We begin with a table of 6 crystals that contain iodine and their maximum atomic spin moment and Fermi velocity. The values come from calculations with r2SCAN, carried out in VASP. These calculations start from structures that had been relaxed with PBEsol, not with the method used for the values themselves. The mean atomic mass follows from the formula alone, so it is not among the calculated results.

| crystal | max. spin moment of an atom (μB) | mean Fermi velocity (×10⁵ m/s) | mean atomic mass (u) |
|---|---|---|---|
| Mn2PI (R-3m) | 3.14 | 3.332 | 66.9 |
| FeNiSbI (P3m1) | 2.29 | 2.766 | 90.8 |
| Fe2PI (R-3m) | 1.49 | 2.572 | 67.4 |
| NaTiIN (R3m) | 0.86 | 2.483 | 52.9 |
| CaTiAsI (Pmm2) | 1.50 | 2.426 | 72.4 |
| Mn2PI (P3m1) | 4.17 | 1.868 | 66.9 |

In this table the maximum atomic spin moment and the mean atomic mass show no clear relation to each other. The maximum atomic spin moment ranges from 0.86 μB for NaTiIN to 4.17 μB for Mn2PI (P3m1). The 3 crystals that contain phosphorus have a mean maximum atomic spin moment of 2.93 μB, while the others average 1.55 μB.